## Calculated formation energy, effective electron mass and effective hole mass of crystals of space group P4mm

Calculations with PBE in VASP 6.6.1 give the formation energy, effective electron mass and effective hole mass listed below for 9 crystals of space group P4mm.

```
crystal     formation energy (eV/atom)  electron mass (mₑ)  hole mass (mₑ)
HfTi2Sn3O9                       -2.36               1.094             0.5
BaTi2PbO6                        -2.72               0.765             1.6
BaSrTi2O6                        -3.13               0.626             1.3
Ti2SnPb3O9                       -2.01               0.527             0.7
YSc2GaN4                         -1.29               0.461             0.4
HfSnPb2O6                        -1.99               0.356             0.7
BaMg2AsP                         -0.87               0.353             0.5
YSc2InN4                         -1.26               0.269             0.4
ZnCdSn2O4                        -1.24               0.242             0.5
```

The formation energy is highest for BaMg2AsP, at -0.87 eV/atom, and lowest for BaSrTi2O6, at -3.13 eV/atom. As a general tendency, the formation energy is lower where the effective electron mass is larger. An exception is found in HfTi2Sn3O9 and BaSrTi2O6: although the effective electron mass of HfTi2Sn3O9 is larger (1.094 mₑ against 0.626 mₑ), its formation energy is higher than that of BaSrTi2O6 (-2.36 eV/atom against -3.13 eV/atom). For HfSnPb2O6 and BaMg2AsP, the effective electron mass is nearly equal (0.356 mₑ and 0.353 mₑ), while the formation energy differs markedly (-1.99 eV/atom and -0.87 eV/atom).